Listed below are 17 crystals that contain gallium with their formation energy and volume per atom. The values were calculated in GPAW 26.7.0 at the LDA level.

```
crystal	structure	formation energy (eV/atom)	volume per atom (Å³)
Ga4C	P-43m	0.539	15.5
GaSb	NiAs type	0.036	22.6
GaBPN	P-6m2	-0.089	14.7
AlGa5Sb4As2	C222	-0.177	25.9
Ga2In2SbAs2P	Pmm2	-0.197	25.4
Al3Ga3Sb4As2	C222	-0.203	26.0
GaGeSbSe4	I-4m2	-0.211	22.6
SrHfMn2Ga10	Pmmm	-0.239	16.5
AlGa2InSbAs3	Cm	-0.254	24.8
GaAlAs2	Cm	-0.382	22.3
Ga4Te2SeS	P3m1	-0.424	25.5
GaAuS2	I-42d	-0.445	20.5
Ga5CuSe8	F-43m	-0.451	20.8
Ti2AlGa	Pmm2	-0.484	15.0
Ga4TeSe2S	Cm	-0.508	24.1
ZnGaCuSe3	Cm	-0.518	21.2
YScGa10Co2	Pmmm	-0.539	15.6
```

Of the crystals in the table, Al3Ga3Sb4As2 had the largest volume per atom, at 26.0 Å³, and GaBPN the smallest, at 14.7 Å³. Within this table, no clear connection was found between the formation energy of a crystal and its volume per atom.